# Values of effective electron mass and volume per atom in a set of crystals with the half-Heusler structure

For 13 crystals with the half-Heusler structure, the effective electron mass and volume per atom were calculated with r2SCAN using the unnamed plane-wave code, and the results are collected below.

| crystal | electron mass (mₑ) | volume per atom (Å³) |
|---|---|---|
| TaIrGe | 0.28 | 17.854 |
| RbNaSe | 0.30 | 35.893 |
| TiPtSn | 0.61 | 19.749 |
| ScAuGe | 0.64 | 20.195 |
| HfNiGe | 0.65 | 16.417 |
| HfPtSn | 0.75 | 21.286 |
| YNiSb | 0.76 | 21.142 |
| ZrPtSn | 0.84 | 21.618 |
| TiNiSi | 0.93 | 14.179 |
| TiNiGe | 0.94 | 14.782 |
| ScPtSb | 1.12 | 21.360 |
| ZrCoSb | 1.66 | 18.598 |
| TiCoSb | 2.02 | 16.707 |

Within these crystals, the effective electron mass gives little guide to the volume per atom. Values of volume per atom range from 14.179 Å³ for TiNiSi to 35.893 Å³ for RbNaSe. Moving one element down its group does not change the volume per atom in a consistent direction (TiPtSn 19.749 Å³, ZrPtSn 21.618 Å³, HfPtSn 21.286 Å³).